Table of crystals that contain silicon with Young's modulus, formation energy, bulk modulus and Poisson's ratio

The table lists 10 crystals that contain silicon. For each crystal it gives the Young's modulus, formation energy, bulk modulus and Poisson's ratio. All values were calculated with MACE-MPA-0 in MACE.

| crystal | structure | Young's modulus (GPa) | formation energy (eV/atom) | bulk modulus (GPa) | Poisson's ratio |
|---|---|---|---|---|---|
| ZrTaVSi6 | P2 | 302.1 | -0.45 | 187.75 | 0.232 |
| Co3PtSi3Ge | Pm | 217.8 | -0.50 | 178.37 | 0.296 |
| Nb2Co2SiGe | P-4m2 | 215.0 | -0.46 | 196.75 | 0.318 |
| TiPtRu2Si4 | Pm | 186.5 | -0.61 | 160.26 | 0.306 |
| Ni2Pd2PtRuSi3 | Amm2 | 177.1 | -0.59 | 181.59 | 0.337 |
| Si3GeSn2N8 | Cc | 175.6 | -0.50 | 155.42 | 0.312 |
| LaFePtSi2 | I-4m2 | 170.8 | -0.85 | 112.38 | 0.247 |
| Ca6AuSiN2 | Fm-3m | 86.0 | -0.75 | 55.58 | 0.242 |
| SiGeS2O2 | C2 | 54.7 | -1.35 | 35.56 | 0.244 |
| Li2HgSiTeSe3 | Cc | 30.8 | -0.66 | 27.45 | 0.313 |

Ni2Pd2PtRuSi3 has the highest Poisson's ratio in the table, at 0.337. ZrTaVSi6 has the lowest, at 0.232. The Poisson's ratio does not follow the bulk modulus in any clear way here. Some of these crystals exist only on paper. Whether all of them can be made is not shown by such calculations.